## Results for crystals that contain nitrogen: longitudinal speed of sound and Poisson's ratio

The table lists the longitudinal speed of sound and Poisson's ratio of 13 crystals that contain nitrogen, calculated with PBEsol in the unnamed plane-wave code.

```
crystal           longitudinal speed of sound (km/s)  Poisson's ratio
In6AsPN4 (P3m1)                                  4.8           0.3288
HfTaN (P4/nmm)                                   4.8           0.3312
Mg2Ni3N (R-3m)                                   6.1           0.3264
Ni4N (Pm-3m)                                     6.3           0.3612
W2PN3 (Cm)                                       6.8           0.2697
Nb4CN (P2_1/m)                                   7.1           0.2884
ZrTi2N2O (I4mm)                                  8.4           0.2710
Sc3InN4 (Pm-3m)                                  8.4           0.2202
Sc5InN6 (P-3m1)                                  8.8           0.2194
ScZrN2 (Pmmn)                                    9.0           0.2028
Al2GaN3 (Cmc2_1)                                 9.1           0.2563
Al2GaN3 (P3m1)                                   9.1           0.2572
V3CN2 (Immm)                                     9.6           0.2640
```

The Poisson's ratio and the longitudinal speed of sound tend to move in opposite directions: where the Poisson's ratio is higher, the longitudinal speed of sound is usually lower. V3CN2 goes against this tendency. Its Poisson's ratio is higher than that of Sc5InN6 (0.2640 against 0.2194), yet its longitudinal speed of sound is higher (9.6 km/s against 8.8 km/s). Among the 3 crystals that contain scandium, the Poisson's ratio averages 0.2141. The other crystals average 0.2954. Of all entries, Ni4N reaches the highest Poisson's ratio with 0.3612, while ScZrN2 stays at 0.2028, the lowest value listed.